This table lists net spin moment per atom, density of states near the Fermi level and surface energy for 6 films that contain tungsten. All values were calculated with PBEsol in Quantum ESPRESSO 7.5.

<table>
<tr><th>crystal</th><th>crystal structure</th><th>film</th><th>net moment per atom (μB)</th><th>DOS within 0.2 eV of the Fermi level (states/eV per atom)</th><th>surface energy (J/m²)</th></tr>
<tr><td>HfFe2W(110)</td><td>P4/mmm</td><td>6.4 Å</td><td>0.1</td><td>0.8</td><td>2.387</td></tr>
<tr><td>AlCoCuW(110)</td><td>P4mm</td><td>7.9 Å</td><td>0.2</td><td>0.8</td><td>2.420</td></tr>
<tr><td>Mn2AlW(110)</td><td>Heusler</td><td>4.1 Å</td><td>0.7</td><td>1.0</td><td>2.802</td></tr>
<tr><td>FeW3(110)</td><td>Fm-3m</td><td>6.5 Å</td><td>0.4</td><td>1.0</td><td>3.236</td></tr>
<tr><td>FeCo2WP2(100)</td><td>Pmn2_1</td><td>3.6 Å</td><td>0.4</td><td>1.0</td><td>2.517</td></tr>
<tr><td>MnW(010)</td><td>Cmmm</td><td>6.4 Å</td><td>0.6</td><td>1.1</td><td>3.214</td></tr>
</table>

The net spin moment per atom ranges from 0.1 μB for HfFe2W(110) to 0.7 μB for Mn2AlW(110). A larger net spin moment per atom tends to go with a higher density of states near the Fermi level. Mn2AlW(110) and MnW(010) are one exception to this. The net spin moment per atom of Mn2AlW(110) is larger (0.7 μB against 0.6 μB). Its density of states near the Fermi level is lower (1.0 states/eV per atom against 1.1 states/eV per atom). The 3 crystals that contain iron have a mean net spin moment per atom of 0.3 μB. The others have a mean of 0.5 μB.